## A table of elastic constant C12 and maximum atomic spin moment for crystals of two elements

All values in the table are calculated results: the elastic constant C12 and maximum atomic spin moment of 6 crystals of two elements, obtained with PBE in the unnamed code.

| crystal | structure | C12 (GPa) | max. spin moment of an atom (μB) |
|---|---|---|---|
| Mn2Pd | P-3m1 | 54.78 | 3.45 |
| TaCo | CsCl type | 165.21 | 1.47 |
| MnZn3 | Cu3Au type | 65.75 | 2.90 |
| EuO | rock salt | 46.24 | 6.58 |
| MoO2 | P4_2/mnm | 206.98 | 1.15 |
| GdB6 | Pm-3m | 20.58 | 6.75 |

The elastic constant C12 ranges from 20.58 GPa for GdB6 up to 206.98 GPa for MoO2. Whichever crystal comes first by elastic constant C12 comes last by maximum atomic spin moment, and the same holds for every place in between.